The table lists 15 point defects in crystals that contain nickel with their defect formation energy, outward shift of the neighbours and maximum shift of a host atom. All values were calculated with SevenNet-l3i5 in SevenNet 0.13.0.

```
crystal,crystal structure,defect,defect formation energy (eV),mean outward shift of neighbours (Å),max. shift of a host atom (Å)
ZrNi2,cubic Laves,"Ni-on-Zr antisite, cell of 24 atoms",-1.57,-0.05,0.320
Al2NiRu,Heusler,"Ru-on-Ni antisite, cell of 32 atoms",-0.10,-0.01,0.040
NiPdSi2,Pmn2_1,"Pd-on-Ni antisite, cell of 32 atoms",-0.06,0.07,0.159
FeNiPd2,P2/m,"Ni-on-Pd antisite (next to 4 Fe, 2 Ni and 6 Pd), cell of 32 atoms",0.00,-0.05,0.085
MnFe2Ni6Pd3,Pm,"Fe-on-Pd antisite (next to 2 Fe, 2 Mn, 6 Ni and 2 Pd), cell of 24 atoms",0.10,-0.04,0.077
Ni6SiGe,P4/mmm,"Ge-on-Ni antisite (next to 8 Ni and 4 Si), cell of 32 atoms",0.57,0.03,0.168
SrNi2As2,I4/mmm,"Ni vacancy, +1.2% biaxial strain in the (001) plane, cell of 24 atoms",0.65,-0.07,0.075
YNi2B2C,I4/mmm,"C vacancy, cell of 29 atoms",0.98,0.04,0.069
Al5NiPt2Ru2,P4mm,"Ru vacancy (next to 8 Al, 1 Pt and 5 Ru), cell of 39 atoms",1.31,-0.03,0.225
Ni2Si,antifluorite,"Si vacancy, cell of 23 atoms",1.35,-0.11,0.110
Ni3PtSi4,Pm,"Ni vacancy (site 2 of 3), cell of 31 atoms",1.44,-0.05,0.315
NiPd,WC type,"Pd vacancy, cell of 35 atoms",1.48,-0.05,0.058
NiBi,NiAs type,"Bi-on-Ni antisite, cell of 32 atoms",1.70,0.24,0.310
MnNi9Pt2,Cmmm,"Pt vacancy, cell of 23 atoms",1.75,-0.05,0.073
Ti2Al2NiCu2Ir,P-4m2,"Al-on-Ir antisite, cell of 32 atoms",2.23,0.06,0.093
```

Knowing the outward shift of the neighbours of a crystal here gives no clear hint about its defect formation energy. For the 3 crystals that contain platinum, the defect formation energy averages 1.50 eV. For all others it averages 0.61 eV. All defects are neutral. Their energies refer to atoms exchanged with the pure elements.